### Calculated density and mean nearest-neighbour distance of crystals that contain scandium

This table covers 8 crystals that contain scandium. For each of them it gives the density and mean nearest-neighbour distance. The values come from PET-OMat-S calculations run in UPET 0.3.1.

| crystal | structure | density (g/cm³) | mean nearest-neighbour distance (Å) |
|---|---|---|---|
| ScTaIn2 | Cmmm | 9.08 | 3.0417 |
| Sc2Hf2Cu3Ag | I4mm | 8.64 | 2.8161 |
| ScOs2 | P6_3/mmc | 13.98 | 2.7153 |
| Sc2PBr2Cl | Pmmm | 3.52 | 2.6270 |
| Sc2TiInO6 | R3 | 4.82 | 2.0580 |
| ScZnInO4 | R3m | 5.24 | 2.0547 |
| ScB2P3 | Cmcm | 3.09 | 1.9762 |
| YScSi2O7 | C2 | 3.65 | 1.7406 |

Sorted by mean nearest-neighbour distance, the table starts with YScSi2O7 at 1.7406 Å. It ends with ScTaIn2 at 3.0417 Å. The table shows a tendency. A higher density usually comes with a larger mean nearest-neighbour distance. Compare ScZnInO4 with Sc2PBr2Cl. ScZnInO4 has the higher density of the two, 5.24 g/cm³ against 3.52 g/cm³. Its mean nearest-neighbour distance is still smaller, 2.0547 Å against 2.6270 Å. This pair is an exception.